The table lists the minimum direct gaps of 9 crystals that contain indium, calculated with r2SCAN in GPAW 26.7.0. The crystal structures used here had previously been relaxed with PBEsol. The mean atomic mass is not a result of the calculations but follows directly from the chemical formula.

| crystal | structure | mean atomic mass (u) | minimum direct gap (eV) |
|---|---|---|---|
| ScInSi2O7 | C2 | 29.81 | 4.325 |
| ScInO3 | P6_3/mmc | 41.55 | 2.985 |
| YGa2InO6 | P-3m1 | 43.92 | 2.807 |
| ScInN2 | P3m1 | 46.95 | 1.829 |
| AlInAsP | R3m | 61.92 | 1.323 |
| Ga5InAs3P3 | Pm | 65.09 | 1.313 |
| AlInAs2 | R3m | 72.91 | 1.089 |
| Ga2In4As5P | C2 | 83.69 | 0.381 |
| GaInSbAs | R3m | 95.31 | 0.214 |

ScInSi2O7 and GaInSbAs mark the two ends of the minimum direct gap range, at 4.325 eV and 0.214 eV respectively. The order of the crystals by minimum direct gap is, without exception, the inverse of their order by mean atomic mass.